Calculations with HSEsol, performed in the unnamed code, provide the band gaps of the 9 crystals of space group R32 that contain oxygen tabulated below. The geometries were not optimized with the present method. They had been relaxed with PBE in advance. Mean atomic masses are also listed. They follow from the formula of each crystal rather than from the calculations.

| crystal | band gap (eV) | mean atomic mass (u) |
|---|---|---|
| BaSc2TiO6 | 3.35 | 37 |
| BaSc2HfO6 | 4.17 | 50 |
| YTlO3 | 2.13 | 68 |
| YScO3 | 6.07 | 36 |
| YAlO3 | 5.70 | 33 |
| AlBiO3 | 2.10 | 57 |
| BaSc2ZrO6 | 4.40 | 41 |
| TaInO3 | 0.24 | 69 |
| ScGaO3 | 5.26 | 33 |

Of all crystals listed, YScO3 shows the largest band gap (6.07 eV). At the other end of the range stands TaInO3, with 0.24 eV. Ordering the crystals by mean atomic mass shows that the band gap mostly runs the other way. Those with a higher mean atomic mass usually have a smaller band gap.

A counterexample is provided by YScO3 and ScGaO3. The former has the higher mean atomic mass, 36 u as opposed to 33 u, but the larger band gap, 6.07 eV as opposed to 5.26 eV. Descending one group of the periodic table in the series BaSc2TiO6 3.35 eV, BaSc2ZrO6 4.40 eV, BaSc2HfO6 4.17 eV, the band gap follows no uniform direction.